**Poisson's ratio, minimum optical phonon frequency and longitudinal speed of sound across crystals that contain bromine**

This table covers 7 crystals that contain bromine. It shows Poisson's ratio, minimum optical phonon frequency and longitudinal speed of sound. These were computed with MACE-MPA-0+D3(BJ), using MACE 0.3.16.

| crystal | structure | Poisson's ratio | min. optical phonon at Γ (cm⁻¹) | longitudinal speed of sound (km/s) |
|---|---|---|---|---|
| Cs2ScCoBr6 | P-3m1 | 0.278 | 28.08 | 2.31 |
| Cs2Sn2I3Br3 | Pmmm | 0.296 | -46.85 | 2.72 |
| BaBrClO6 | Cc | 0.221 | 55.87 | 3.06 |
| SrHgPBr | Pmm2 | 0.285 | 38.67 | 3.09 |
| LiBrO3 | R3m | 0.344 | -32.74 | 3.53 |
| Zn2BrN | Pnma | 0.336 | -41.75 | 4.01 |
| Na4BrCl3 | I4/mmm | 0.230 | 71.39 | 4.18 |

The minimum optical phonon frequency ranges from -46.85 cm⁻¹ for Cs2Sn2I3Br3 to 71.39 cm⁻¹ for Na4BrCl3. Sort the crystals by Poisson's ratio. The minimum optical phonon frequency then mostly falls along the list. So a higher Poisson's ratio tends to go with a lower minimum optical phonon frequency. The tendency does not hold for LiBrO3 and Cs2Sn2I3Br3. The Poisson's ratio is 0.344 for LiBrO3 and 0.296 for Cs2Sn2I3Br3. The minimum optical phonon frequency is -32.74 cm⁻¹ for LiBrO3 and -46.85 cm⁻¹ for Cs2Sn2I3Br3, so higher for LiBrO3.

The table lists phonon frequencies. Negative numbers here mark imaginary frequencies. These show that the structure is unstable in this form.